### Calculated volume per atom, minimum optical phonon frequency, elastic constant C12 and maximum zone-centre phonon frequency without LO shift of crystals of four elements

For 16 crystals of four elements, the table gives the volume per atom, minimum optical phonon frequency, elastic constant C12 and maximum zone-centre phonon frequency without LO shift as calculated with SevenNet-0 in SevenNet 0.13.0.

| crystal | structure | volume per atom (Å³) | min. optical phonon at Γ (cm⁻¹) | C12 (GPa) | max. phonon at Γ, no LO shift (cm⁻¹) |
|---|---|---|---|---|---|
| AlBAsN | P3m1 | 12.6 | 161 | 91 | 786 |
| LiMg2Co3O8 | R3m | 10.0 | 132 | 75 | 590 |
| Sc2FeBiO6 | R3 | 12.7 | 105 | 125 | 609 |
| Ca2ZnCl2O2 | I4/mmm | 16.8 | 96 | 84 | 582 |
| LuMn2AlAs | I4mm | 16.2 | 95 | 102 | 359 |
| La3Si2N3O4 | I-4m2 | 12.0 | 91 | 175 | 993 |
| Hf2TiCN2 | P3m1 | 11.3 | 81 | 168 | 574 |
| HfTi2N2O | I4mm | 10.4 | 58 | 324 | 572 |
| InAuPdSn | P3m1 | 22.0 | 54 | 76 | 148 |
| TaNbAg2O6 | R3 | 12.7 | 49 | 113 | 889 |
| CrAgTeSe | R3m | 23.6 | 35 | 41 | 210 |
| Na2Li2I2O | I4/mmm | 22.8 | 31 | 8 | 552 |
| Zn3HgSe2S2 | P3m1 | 23.6 | 30 | 46 | 292 |
| Mg2ZnCd2Te5 | R3m | 34.2 | 21 | 29 | 253 |
| KLaCd2O4 | P4/mmm | 16.8 | −98 | 88 | 474 |
| Zr4CrC2N3 | I4/mmm | 12.0 | −236 | 173 | 659 |

The elastic constant C12 ranges from 8 GPa for Na2Li2I2O to 324 GPa for HfTi2N2O. In most cases, the crystal with the larger volume per atom has the lower elastic constant C12.

Compared with LiMg2Co3O8, Sc2FeBiO6 has a larger volume per atom (12.7 Å³ against 10.0 Å³) but a higher elastic constant C12 (125 GPa against 75 GPa), contrary to the trend. The mean elastic constant C12 is 186 GPa among the 5 crystals that contain nitrogen and 72 GPa among the others.

Negative entries in the table denote imaginary phonon frequencies, which show that the structure is not stable in this form.